Calculated formation energy, Young's modulus and transverse speed of sound across crystals that contain nickel

The table below collects the calculated formation energy, Young's modulus and transverse speed of sound of 13 crystals that contain nickel, obtained with PET-OMat-S in UPET.

```
crystal       structure  formation energy (eV/atom)  Young's modulus (GPa)  transverse speed of sound (km/s)
NiCu2Ag3Sn2        Amm2                        0.05                  66.02                              1.61
NiCuTeSe            R3m                       -0.08                  77.71                              1.94
Co2NiAuSn4         P2/m                       -0.12                 101.60                              2.01
GaNiCu             P3m1                       -0.04                 102.71                              2.11
AlInCoNi         I4/mmm                       -0.21                 107.19                              2.23
Ga2Ni3Sn2          C2/m                       -0.26                 107.79                              2.29
LaNi2Cu3           Cmmm                       -0.24                 124.70                              2.40
NiMo3        Cu3Au type                        0.11                 129.64                              2.16
BaAl9FeNi         P-6m2                       -0.37                 138.79                              3.91
Ta2Ni            I4/mcm                       -0.24                 190.91                              2.18
FeCo2Ni          P4/mmm                       -0.03                 214.12                              3.07
Fe3Co3Ni5Pt          Pm                       -0.09                 230.79                              3.00
NbCoNiIr           Pmmm                       -0.34                 319.82                              3.17
```

At the top of the range in transverse speed of sound stands BaAl9FeNi with 3.91 km/s, while NiCu2Ag3Sn2, with 1.61 km/s, sits at the bottom. Crystals with a higher Young's modulus mostly have a higher transverse speed of sound as well. One exception is Ta2Ni: its Young's modulus is higher than that of LaNi2Cu3 (190.91 GPa against 124.70 GPa), yet its transverse speed of sound, 2.18 km/s, is lower than that of LaNi2Cu3, 2.40 km/s. On average, the transverse speed of sound is 3.33 km/s for the 3 crystals that contain iron, against 2.21 km/s for the rest.